### Crystals of four elements: calculated mean nearest-neighbour distance and band gap

Here we look at 8 crystals of four elements. Their mean nearest-neighbour distance and band gap, as listed below, are results of calculations with r2SCAN, performed in VASP 6.6.1.

| crystal | structure | mean nearest-neighbour distance (Å) | band gap (eV) |
|---|---|---|---|
| CsNb2InO7 | P4/mmm | 2.09 | 0.49 |
| Sr2TaGaO6 | I4/m | 2.12 | 4.58 |
| BaTa2Bi2O9 | I4/mmm | 2.12 | 2.59 |
| Be2CdHgS4 | P3m1 | 2.24 | 1.22 |
| Hf2NbCN2 | P-3m1 | 2.26 | 0.00 |
| TaWMoP3 | Cm | 2.46 | 0.00 |
| Na2CuPbBr6 | Fm-3m | 2.85 | 0.00 |
| SnPbTeS | P4/mmm | 3.09 | 0.00 |

There is a general tendency for the band gap to be smaller where the mean nearest-neighbour distance is larger. The tendency does not hold for every pair. Compare Sr2TaGaO6 and CsNb2InO7: Sr2TaGaO6 has the larger mean nearest-neighbour distance (2.12 Å against 2.09 Å), while its band gap is larger (4.58 eV against 0.49 eV). It is useful to divide the table into two groups. For the 3 crystals that contain oxygen, the mean band gap is 2.55 eV. For the other crystals it is 0.24 eV. Compare CsNb2InO7 with Sr2TaGaO6. With a mean nearest-neighbour distance of 2.09 Å and 2.12 Å respectively, they are very close in this respect, whereas the band gap is 0.49 eV for CsNb2InO7 and 4.58 eV for Sr2TaGaO6.